## Table of density and volume per atom for crystals that contain hafnium

The following table holds calculated density and volume per atom for 18 crystals that contain hafnium. The calculations used MACE-MPA-0 and were run in MACE.

```
crystal,density (g/cm³),volume per atom (Å³)
Hf2CN (R-3m),13.148,12.09
Hf5SnN6 (C2/m),12.508,12.12
LiLaHf3PbO9 (P3m1),8.018,14.26
HfSi3Ge2N8 (C2),5.501,11.21
KHf2BiO6 (Fm-3m),8.301,14.02
HfSiGe3SnN8 (Pm),5.675,13.70
HfNiPb5 (P4/mmm),11.587,26.07
Hf2WSiO8 (P3m1),3.711,25.99
HfVO4 (R-3m),8.052,10.09
Zr4HfAlN6 (Pm),7.782,11.64
Hf2TiSnO8 (Cm),6.640,13.58
SrHfO3 (cubic perovskite),7.348,14.20
Li8HfO6 (R-3),4.014,9.10
Zr2HfTiO8 (Amm2),6.555,11.33
Sr2HfRuO6 (P4/mcc),6.858,13.34
Hf3Si2GeN8 (Pm),6.721,13.70
HfTaAl4C5 (R3m),6.842,11.64
HfSi4C5 (Imm2),5.077,11.48
```

With 26.07 Å³, HfNiPb5 has the largest volume per atom of all, while the volume per atom of Li8HfO6, 9.10 Å³, is the smallest in the table. No tendency connects the density with the volume per atom among these crystals. Mean atomic mass in u, divided by volume per atom in Å³ and multiplied by 1.6605, gives the density in g/cm³.